For 14 single layers, the electron affinity, band gap and ionisation energy were calculated with PBE using GPAW. The results are given in the table. Structural relaxation was carried out beforehand with PBE+D3(BJ).

```
crystal    electron affinity (eV)  band gap (eV)  ionisation energy (eV)
CuCl2                        6.37          0.230                    6.60
ZrSe2                        5.53          0.717                    6.24
HfTiSe2S2                    5.44          0.000                    5.47
ZrS2                         5.38          0.976                    6.35
NiBr2                        5.10          0.807                    5.90
PtS2                         4.57          1.794                    6.36
CrSiTe3                      4.45          0.399                    4.85
InSe                         4.08          1.702                    5.78
CdCl2                        4.04          3.937                    7.98
BiSbTe3                      4.00          0.884                    4.88
HfBrN                        3.96          2.134                    6.10
MoSe2                        3.75          1.522                    5.27
MnPbI2Cl2                    3.58          2.178                    5.76
CaHBr                        2.76          4.247                    7.01
```

With 6.37 eV, the electron affinity of CuCl2 is the largest in the set. With 2.76 eV, that of CaHBr is the smallest. With some exceptions, the crystals with a larger band gap are those with a smaller electron affinity.

Compared with BiSbTe3, PtS2 has a larger band gap (1.794 eV against 0.884 eV) and nevertheless a larger electron affinity (4.57 eV against 4.00 eV). Likewise, the band gap of ZrS2 (0.976 eV) is larger than that of CrSiTe3 (0.399 eV), while the electron affinity of ZrS2 (5.38 eV) is larger than that of CrSiTe3 (4.45 eV).